### Density of states near the Fermi level and work function of films that contain thallium

The table lists density of states near the Fermi level and work function for 11 films that contain thallium. All values were calculated with PBEsol in VASP.

```
crystal	crystal structure	film	DOS within 0.2 eV of the Fermi level (states/eV per atom)	work function (eV)
TlNi2TeS(101)	–	7 Å, Te at the surface	1.0	4.4
Tl2SnPbTe4(100)	C2/m	22.2 Å	0.6	4.2
Tl2Au(101)	I4/mcm	4.4 Å	0.5	3.8
Al3GaTl(001)	–	12 Å, Tl at the surface	0.4	3.7
Sc9In7Tl2Te18(10-10)	–	11 Å, Tl at the surface	0.4	3.7
RbNaTl2(001)	–	8 Å, Rb at the surface	0.7	2.1
TlNi2S2(100)	I4/mmm	5.6 Å	0.9	4.6
BaTl2(10-10)	P6_3/mmc	4.5 Å	1.3	3.2
Na2AlTlSi2(100)	–	8 Å, Tl at the surface	0.4	3.7
TlNi2Se2(100)	I4/mmm	7.6 Å	1.1	4.5
InTlPd6(100)	–	8 Å, Tl at the surface	0.6	4.7
```

Of the crystals, 3 contain nickel. Their mean density of states near the Fermi level is 1.0 states/eV per atom, against 0.6 states/eV per atom for the others. Here the work function of a crystal does not help to predict its density of states near the Fermi level.